## Films with (100) faces: calculated mean nearest-neighbour distance, ionisation energy and band gap

The table below lists the mean nearest-neighbour distance, ionisation energy and band gap of 13 films with (100) faces, all calculated with HSE06 in the unnamed code.

| crystal | crystal structure | film | mean nearest-neighbour distance (Å) | ionisation energy (eV) | band gap (eV) |
|---|---|---|---|---|---|
| Sr3SiO(100) | Pnma | 10.6 Å | 2.631 | 1.99 | 0.45 |
| ZnP2(100) | Pna2_1 | 9.2 Å | 2.232 | 5.34 | 2.06 |
| Mg2SbN3(100) | Cmc2_1 | 10.3 Å | 1.985 | 5.59 | 2.74 |
| ZnCd4Te4Se(100) | I-4m2 | 9.0 Å | 2.693 | 5.80 | 2.12 |
| BeAg2SnS4(100) | I-4 | 14.1 Å | 2.227 | 6.01 | 2.45 |
| Cd3Hg2SeS4(100) | I-4m2 | 8.3 Å | 2.499 | 6.10 | 1.78 |
| Zn3Hg2Se5(100) | Imm2 | 4.1 Å | 2.429 | 6.17 | 2.64 |
| ZnAlNO(100) | Pca2_1 | 8.2 Å | 1.812 | 6.22 | 3.07 |
| Mg2ZnCdSe4(100) | I-42m | 8.9 Å | 2.443 | 6.51 | 1.17 |
| Mg2AlAgS4(100) | I-42m | 5.7 Å | 2.279 | 6.77 | 2.56 |
| Mg2ZnCd2S5(100) | Imm2 | 4.0 Å | 2.354 | 6.78 | 3.59 |
| ZnGeO3(100) | Pnma | 5.1 Å | 1.846 | 7.31 | 3.14 |
| ScZrTaO6(100) | P4_2nm | 7.2 Å | 1.951 | 8.69 | 5.05 |

Broadly speaking, the crystals with a higher ionisation energy are also those with a larger band gap, though the link is a tendency rather than a rule. Mg2ZnCdSe4(100) and Mg2SbN3(100) go against this tendency. Mg2ZnCdSe4(100) has the higher ionisation energy (6.51 eV against 5.59 eV), yet its band gap is smaller: 1.17 eV against 2.74 eV. The ionisation energy is highest for ScZrTaO6(100), at 8.69 eV, and lowest for Sr3SiO(100), at 1.99 eV.